## Computed net spin moments per atom across crystals that contain manganese

Calculations with LDA in SIESTA give the net spin moments per atom shown here. The set holds 10 crystals that contain manganese. Before these calculations, the crystal structures had been relaxed with another method, PBE. One column is different. The mean atomic mass comes from the formula, not from the calculations.

```
crystal  structure  mean atomic mass (u)  net moment per atom (μB)
Mn3IrN       Pm-3m                  74.2                     1.215
MnSnS2        C2/m                  59.4                     0.000
MnFeAs       P-62m                  61.9                     1.450
MnHg     CsCl type                 127.8                     0.000
MnPbS2        C2/m                  81.6                     0.000
CaMn5S6       C2/m                  42.3                     1.945
MnPtS2        C2/m                  78.5                     0.000
Mn2GaSi     Pmn2_1                  51.9                     0.972
MnPbS3      P6_3mc                  71.7                     0.578
MnFePt2       Pmmm                 125.2                     0.000
```

Look at mean atomic mass and net spin moment per atom side by side. A higher mean atomic mass usually comes with a smaller net spin moment per atom. Mn3IrN goes against this. Its mean atomic mass is higher than that of MnSnS2, 74.2 u against 59.4 u. Yet its net spin moment per atom is larger: 1.215 μB against 0.000 μB.